Point defects in crystals that contain titanium: change in volume per atom and density of states near the Fermi level

For 13 point defects in crystals that contain titanium, change in volume per atom and density of states near the Fermi level were calculated with r2SCAN using the unnamed plane-wave code. The results are listed below.

```
crystal    crystal structure                      defect  change in volume (%)  DOS within 0.4 eV of the Fermi level (states/eV per atom)
TiReSi                 P-62m  Mo-doped, cell of 27 atoms                 0.518                                                      0.318
Zr2HfTiN4               P2/m                     12.5% S                 6.835                                                      0.322
TiAl3                 I4/mmm                       25% V                -1.774                                                      0.379
HfTi5N6                 C2/m  Bi-doped, cell of 36 atoms                 4.003                                                      0.395
TiAlCu2              Heusler  Ge-doped, cell of 32 atoms                -0.009                                                      0.438
Zr2Ti3N5                R-3m                       20% O                 0.910                                                      0.445
Ti2N                I4_1/amd                       10% C                 0.596                                                      0.453
TiPt3               P6_3/mmc                    2.78% Au                 0.306                                                      0.520
ZrTi2Ga4              I4/mmm  Ta-doped, cell of 28 atoms                -1.295                                                      0.576
TiMoSi                  Ima2                      25% Ta                 1.445                                                      0.665
Ti2Cu                 I4/mmm  Zr-doped, cell of 27 atoms                 1.521                                                      0.666
Ti2PdPt9              P4/mmm  Ni-doped, cell of 24 atoms                -1.129                                                      0.740
TiAl                  P4/mmm                      25% Zr                 5.271                                                      0.776
```

Zr2HfTiN4 with 12.5% S has the largest change in volume per atom, 6.835 %, and TiAl3 with 25% V the smallest, -1.774 %. No clear link between change in volume per atom and density of states near the Fermi level appears in these data. Mean change in volume per atom is 3.086 % for the 4 crystals that contain nitrogen and 0.539 % for the rest.